Computed surface energy and mean nearest-neighbour distance for a set of films with (010) faces

This table shows the surface energy and mean nearest-neighbour distance of 17 films with (010) faces. None of the values is measured: all were calculated in MACE with MACE-MPA-0.

| crystal | crystal structure | film | surface energy (J/m²) | mean nearest-neighbour distance (Å) |
|---|---|---|---|---|
| SiCO4(010) | Cc | 3.9 Å | 0.5 | 1.44 |
| TiAl4Co(010) | Amm2 | 5.9 Å | 1.5 | 2.54 |
| GaIn2Sb2As(010) | Imm2 | 13.3 Å | 0.4 | 2.67 |
| NiGe(010) | Pnma | 6.9 Å | 1.3 | 2.35 |
| Ni2SiGe(010) | Pmc2_1 | 5.6 Å | 1.8 | 2.27 |
| ZrHfO4(010) | Pc | 15.9 Å | 1.0 | 2.02 |
| AlGa4As5(010) | Cm | 8.2 Å | 0.6 | 2.46 |
| Ta2O5(010) | Cmmm | 19.5 Å | 0.7 | 1.95 |
| MgZn2O3(010) | Imm2 | 14.5 Å | 0.9 | 1.97 |
| HfTiSi2(010) | Pmc2_1 | 15.3 Å | 2.2 | 2.51 |
| GaAlSb2(010) | Cm | 8.2 Å | 0.3 | 2.75 |
| AlIn2Cu3O6(010) | C2/m | 9.5 Å | 1.0 | 1.91 |
| LaLuO3(010) | P2_1/m | 7.5 Å | 1.0 | 2.19 |
| Y2HfGeO7(010) | Cm | 9.3 Å | 1.2 | 1.92 |
| GaInN2(010) | R-3m | 7.9 Å | 1.3 | 2.11 |
| ZnAs(010) | Pbca | 11.0 Å | 0.5 | 2.47 |
| Al2GaSb3(010) | Cm | 19.6 Å | 0.5 | 2.67 |

The surface energy ranges from 0.3 J/m² for GaAlSb2(010) to 2.2 J/m² for HfTiSi2(010). Knowing the mean nearest-neighbour distance of a crystal here tells us little about its surface energy.

The mean nearest-neighbour distance is almost the same for HfTiSi2(010) and ZnAs(010), at 2.51 Å and 2.47 Å. Their surface energies, 2.2 J/m² and 0.5 J/m², differ clearly. The mean surface energy is 0.4 J/m² for the 3 crystals that contain antimony, and 1.1 J/m² for those that do not.